This table contains shear modulus, density and linear thermal expansion coefficient at 300 K of 16 crystals of space group Pnma, computed at the PBEsol level with VASP.

```
crystal  shear modulus (GPa)  density (g/cm³)  linear thermal expansion at 300 K (×10⁻⁶/K)
CoB                      164             7.70                                         6.94
HfNiSi                   112            10.32                                         7.93
ZrPdSi                   100             7.77                                         7.87
TiPdSi                    95             6.98                                         8.11
NbPtSi                    94            11.69                                         7.56
TaPdSi                    90            11.83                                         7.71
TaPtSi                    83            14.99                                         7.94
LuPtSi                    71            12.66                                         8.92
PdSi                      67             7.68                                         8.83
PtGe                      62            13.74                                        10.43
AlPt                      61            12.18                                         8.84
ScPdSi                    59             6.16                                        11.43
TiCu                      47             6.63                                        12.63
CaF2                      33             3.54                                        19.55
Ba2Si                     13             4.54                                        15.59
PbCl2                     10             6.03                                        26.13
```

Where the shear modulus is higher, the linear thermal expansion coefficient at 300 K is usually smaller. An exception is seen for HfNiSi and NbPtSi: HfNiSi has the higher shear modulus of the two (112 GPa against 94 GPa), yet its linear thermal expansion coefficient at 300 K is larger (7.93 ×10⁻⁶/K against 7.56 ×10⁻⁶/K). At the top of the range in shear modulus stands CoB with 164 GPa. At the bottom stands PbCl2 with 10 GPa.